Computed density of states at the Fermi level and maximum zone-centre phonon frequency without LO shift of crystals that contain carbon

We calculated the density of states at the Fermi level and maximum zone-centre phonon frequency without LO shift of 6 crystals that contain carbon with PBEsol, using the unnamed code, and collected the results in the table below.

| crystal | structure | DOS at the Fermi level (states/eV per atom) | max. phonon at Γ, no LO shift (cm⁻¹) |
|---|---|---|---|
| YTaC2 | R-3m | 0.2 | 676 |
| SrHfC4 | C2/m | 0.3 | 1596 |
| SrZrC4 | C2/m | 0.3 | 1613 |
| NbC | rock salt | 0.4 | 541 |
| ZrTaNbVC4 | R3m | 0.4 | 687 |
| ZrVC2 | P4/mmm | 0.5 | 738 |

The extremes of the maximum zone-centre phonon frequency without LO shift were 1613 cm⁻¹ for SrZrC4 and 541 cm⁻¹ for NbC. No clear relation between the maximum zone-centre phonon frequency without LO shift and the density of states at the Fermi level was found in this table. A close match in maximum zone-centre phonon frequency without LO shift between YTaC2 (676 cm⁻¹) and ZrTaNbVC4 (687 cm⁻¹) was not reflected in the density of states at the Fermi level, which was 0.2 states/eV per atom and 0.4 states/eV per atom, respectively.